# Table of work function and density of states near the Fermi level, films that contain molybdenum

This table holds calculated work function and density of states near the Fermi level for 9 films that contain molybdenum. The method was rev-vdW-DF2, and the program was CP2K. Structures come from an earlier relaxation with PBEsol.

| crystal | crystal structure | film | work function (eV) | DOS within 0.2 eV of the Fermi level (states/eV per atom) |
|---|---|---|---|---|
| W2MoSi6(100) | C2/m | 11.8 Å | 4.987 | 0.326 |
| WMo2(010) | Fmmm | 4.4 Å | 4.672 | 1.058 |
| Ta3MoC2(10-10) | – | 11 Å, Mo at the surface | 3.909 | 0.612 |
| MoSi3C4(11-20) | P3m1 | 7.7 Å | 4.939 | 0.265 |
| MoGe2(001) | Pnma | 4.3 Å | 4.231 | 0.848 |
| Ta2Mo2AsP3(010) | Cm | 8.3 Å | 4.875 | 0.598 |
| WMoN2(100) | Imm2 | 5.7 Å | 4.654 | 0.395 |
| MoSiGe(110) | I4mm | 6.9 Å | 4.488 | 0.692 |
| WMo(100) | Cmmm | 6.3 Å | 4.225 | 1.282 |

The density of states near the Fermi level is highest for WMo(100) and lowest for MoSi3C4(11-20). The two values are 1.282 states/eV per atom and 0.265 states/eV per atom. In most cases, where the work function is larger, the density of states near the Fermi level is lower. Not all pairs follow the trend. WMo2(010) has a larger work function than Ta3MoC2(10-10) (4.672 eV vs. 3.909 eV). Its density of states near the Fermi level is higher, though: 1.058 states/eV per atom vs. 0.612 states/eV per atom. The work function hardly separates MoGe2(001) (4.231 eV) from WMo(100) (4.225 eV). The density of states near the Fermi level does, at 0.848 states/eV per atom and 1.282 states/eV per atom. The 3 crystals that contain silicon have a mean density of states near the Fermi level of 0.428 states/eV per atom. The rest average 0.799 states/eV per atom.